Below are ionisation energy and band gap for 8 films that contain selenium. They come from calculations with r2SCAN, carried out in the unnamed code. The crystal structures had been relaxed with PBE before these calculations.

```
crystal,crystal structure,film,ionisation energy (eV),band gap (eV)
Nb2Se3(010),P2_1/m,3.4 Å,4.82,0.166
Pb4SeS3(11-20),R-3m,10.7 Å,4.58,0.426
Sn4PbTe4Se(110),I4mm,9.6 Å,4.46,0.648
Cu2GeSe3(100),Imm2,4.0 Å,4.94,0.759
Cd6TeSe2S3(10-10),P31m,19.5 Å,5.87,1.409
KSbSe2(001),P2/c,18.8 Å,5.03,1.428
K6Au6Ge3Te4Se8(010),–,"10 Å, Te at the surface",5.25,1.557
ZnCdSe2(11-20),R3m,8.4 Å,6.03,1.970
```

The band gap is largest for ZnCdSe2(11-20), with 1.970 eV, and smallest for Nb2Se3(010), with 0.166 eV. There is a tendency for band gap and ionisation energy to go up together, with some exceptions. The tendency does not hold for Sn4PbTe4Se(110) and Nb2Se3(010). Although Sn4PbTe4Se(110) has the larger band gap, 0.648 eV compared with 0.166 eV, its ionisation energy of 4.46 eV is lower than the 4.82 eV of Nb2Se3(010).